**Calculated mean nearest-neighbour distance and Young's modulus of crystals of space group Cm**

We calculate the mean nearest-neighbour distance and Young's modulus of 13 crystals of space group Cm with PET-OMAD-S, using UPET, and collect the results in the table below.

```
crystal,mean nearest-neighbour distance (Å),Young's modulus (GPa)
AlGa3InAs3P2,2.4077,90.9
GeSn2TeSe3,2.7751,47.2
Mg6Te3Se2S,2.5910,34.2
TiSn3Se4S4,2.5378,56.5
WMoAs2P2,2.3622,253.7
TaNbAsP,2.5331,235.8
Ga6AsP5,2.3592,110.5
Al2In3SbN4,2.0694,127.3
GaIn3Te3Se,2.9213,48.3
Mg5CdTe3Se2S,2.5956,33.2
Al6AsP5,2.3737,106.1
Mg6Sb3As,2.7798,42.6
TaSi2Ge2C,2.0856,85.0
```

GaIn3Te3Se shows the largest mean nearest-neighbour distance in the table, at 2.9213 Å, while Al2In3SbN4 has the smallest, at 2.0694 Å. In most cases, a larger mean nearest-neighbour distance goes together with a lower Young's modulus. The tendency does not hold for TaNbAsP and TaSi2Ge2C. With 2.5331 Å against 2.0856 Å, TaNbAsP has the larger mean nearest-neighbour distance, yet its Young's modulus (235.8 GPa) is higher than that of TaSi2Ge2C (85.0 GPa). TiSn3Se4S4 and TaNbAsP show that a similar mean nearest-neighbour distance (2.5378 Å and 2.5331 Å) can go with clearly different Young's moduli (56.5 GPa and 235.8 GPa).